For 11 crystals of space group P6/mmm, the table reports the volume per atom and density, computed at the revPBE level in VASP 6.6.1. Mean atomic masses are derived from the formulas and do not depend on the calculations.

```
crystal  volume per atom (Å³)  mean atomic mass (u)  density (g/cm³)
W                        16.7                183.84             18.2
Te                       29.5                127.60              7.2
Zr                       23.5                 91.22              6.4
Mo                       16.3                 95.95              9.8
La                       38.6                138.91              6.0
Cs                      140.3                132.91              1.6
Pt                       16.2                195.08             20.0
Sc                       25.3                 44.96              3.0
Ir                       15.1                192.22             21.1
Sb                       28.0                121.76              7.2
Tl                       33.3                204.38             10.2
```

As a tendency, the volume per atom is smaller for crystals whose density is higher. The tendency does not hold for Tl and Zr. Although the density of Tl is higher (10.2 g/cm³ compared with 6.4 g/cm³), its volume per atom, 33.3 Å³, is larger than that of Zr, 23.5 Å³. Density is the mean atomic mass divided by the volume per atom. For Tl the first is 204.38 u and for Zr it is 91.22 u, and this heavier average mass makes Tl denser than Zr despite its larger volume per atom. Another exception is found for Te and Sc. Of the two, Te has the higher density, at 7.2 g/cm³ against 3.0 g/cm³, while its volume per atom (29.5 Å³) is larger than that of Sc (25.3 Å³). Compared with Sc, Te has a larger volume per atom, yet a higher density. The explanation is its mean atomic mass of 127.60 u, which exceeds the 44.96 u of Sc. Within the table, the volume per atom is largest for Cs, at 140.3 Å³, and smallest for Ir, at 15.1 Å³.